We calculated maximum atomic spin moment, band gap on the k-point mesh and formation energy for 21 crystals of four elements. The runs used PBE+U in VASP. Results are in the table. A gap below 0.1 eV counts as zero.

```
crystal,max. spin moment of an atom (μB),gap on the k-point mesh (eV),formation energy (eV/atom)
Li2MgFeF7 (Ima2),4.4,4.0,-3.17
Na2MnAlF7 (Imma),4.7,3.9,-3.34
NaFeGeO4 (P2_13),4.2,3.4,-1.96
V2Ni2PbO8 (R-3),1.8,3.2,-1.91
Rb2LiVF6 (R-3m),1.9,2.6,-3.20
K3Fe2NiF9 (P4/mmm),3.8,2.5,-2.76
Rb3FeSn2O7 (C2/c),4.2,2.1,-1.85
EuZr3O4F6 (Fm-3m),6.7,2.1,-4.04
Li3TiFe3O8 (R-3m),4.3,2.1,-2.24
CsNa7Ni2O6 (C2/m),1.6,1.8,-1.37
FeCoAgF6 (P4_2nm),4.4,1.7,-2.22
K2Ni2O3F2 (C2/m),2.0,1.5,-1.67
Ca4Mn6WO16 (Fmm2),3.7,0.8,-2.35
Li2EuTa2O7 (I4/mmm),6.7,0.3,-3.21
NaMn6TlO12 (P2),3.9,0.3,-1.84
Eu2Au12As6P (P-3),6.7,0.0,-0.18
Sr5VCr2O10 (I4mm),2.8,0.0,-2.71
Sr2MnCoO5 (Ima2),3.8,0.0,-2.40
Sr5Cr2SbO10 (I4/mmm),2.6,0.0,-2.66
CrCoRuO4 (Imma),2.9,0.0,-1.66
Eu2Cu4Si3Ge (P4mm),6.7,0.0,-0.40
```

No clear link between the maximum atomic spin moment and the formation energy appears in these results. For crystals that contain europium (4 of them), the average maximum atomic spin moment is 6.7 μB. For the others it is 3.4 μB.